**Table of maximum zone-centre phonon frequency without LO shift and Debye temperature for crystals of four elements**

The table below lists the maximum zone-centre phonon frequency without LO shift and Debye temperature of 18 crystals of four elements, all calculated with PET-MAD-S 1.6 in UPET 0.3.1.

```
crystal             max. phonon at Γ, no LO shift (cm⁻¹)  elastic Debye temperature (K)
Cd5Te2SeS2 (R3m)                                  279.31                         184.56
Sc2Sb2Te5Se (Pm)                                  240.78                         193.85
LuZnAgP2 (P3m1)                                   307.42                         209.07
Mg4Te2SeS (Cm)                                    336.96                         238.92
Sr2Ag2SbAs (P-6m2)                                177.23                         246.79
Zn4TeSe2S (Pm)                                    281.61                         275.57
Ga2In2AsN3 (Pm)                                   712.60                         287.32
Zn3Be2Se4S (I-4m2)                                545.82                         354.72
NbVSiGe (Pmmm)                                    337.77                         394.50
YAlIn2N4 (I-42m)                                  652.77                         409.85
Ta2Nb2MoC5 (R-3m)                                 605.39                         520.06
Zr4AlSiN2 (P-6m2)                                 498.95                         520.93
Hf2Mo2CN3 (R-3m)                                  626.23                         523.73
Sc3Al2InN6 (P3m1)                                 780.26                         546.44
W2Mo2Si5Ge3 (Pm)                                  405.65                         568.94
Hf3Ti2NbC6 (C2/m)                                 702.01                         628.52
Al2Ga2InN5 (Imm2)                                 766.78                         637.04
YScAl2N4 (R-3m)                                   734.60                         795.84
```

Of all the crystals in the table, Sc3Al2InN6 has the highest maximum zone-centre phonon frequency without LO shift at 780.26 cm⁻¹, while Sr2Ag2SbAs has the lowest at 177.23 cm⁻¹. The maximum zone-centre phonon frequency without LO shift and the Debye temperature broadly move together here, with a higher maximum zone-centre phonon frequency without LO shift typically paired with a higher Debye temperature.

The tendency does not hold for Ga2In2AsN3 and W2Mo2Si5Ge3. Although the maximum zone-centre phonon frequency without LO shift of Ga2In2AsN3 is higher (712.60 cm⁻¹ against 405.65 cm⁻¹), its Debye temperature is lower than that of W2Mo2Si5Ge3 (287.32 K against 568.94 K). Although the maximum zone-centre phonon frequency without LO shift of Ga2In2AsN3 (712.60 cm⁻¹) is almost equal to that of Hf3Ti2NbC6 (702.01 cm⁻¹), the two crystals differ markedly in Debye temperature: 287.32 K against 628.52 K. Averaged over the 7 crystals that contain nitrogen, the maximum zone-centre phonon frequency without LO shift is 681.74 cm⁻¹, compared with 383.63 cm⁻¹ for the rest.